Calculated formation energy and net spin moment per atom in crystals of space group Cmcm

The table lists formation energy and net spin moment per atom for 7 crystals of space group Cmcm. All values were calculated with PBE in VASP.

```json
[
  {"crystal": "Zr2MnSi4", "formation energy (eV/atom)": -0.621, "net moment per atom (μB)": 0.3},
  {"crystal": "Fe2NiB3", "formation energy (eV/atom)": -0.340, "net moment per atom (μB)": 0.2},
  {"crystal": "Ta3Mn4C7", "formation energy (eV/atom)": 0.195, "net moment per atom (μB)": 0.2},
  {"crystal": "CdIrO3", "formation energy (eV/atom)": -0.771, "net moment per atom (μB)": 0.1},
  {"crystal": "CaGa3Ni2", "formation energy (eV/atom)": -0.481, "net moment per atom (μB)": 0.0},
  {"crystal": "ZrHfNiGe4", "formation energy (eV/atom)": -0.541, "net moment per atom (μB)": 0.0},
  {"crystal": "La5Al3Ni2", "formation energy (eV/atom)": -0.403, "net moment per atom (μB)": 0.0}
]
```

The formation energy is highest for Ta3Mn4C7 (0.195 eV/atom). It is lowest for CdIrO3 (-0.771 eV/atom). Sorting the table by the net spin moment per atom does not bring the formation energies into any clear order.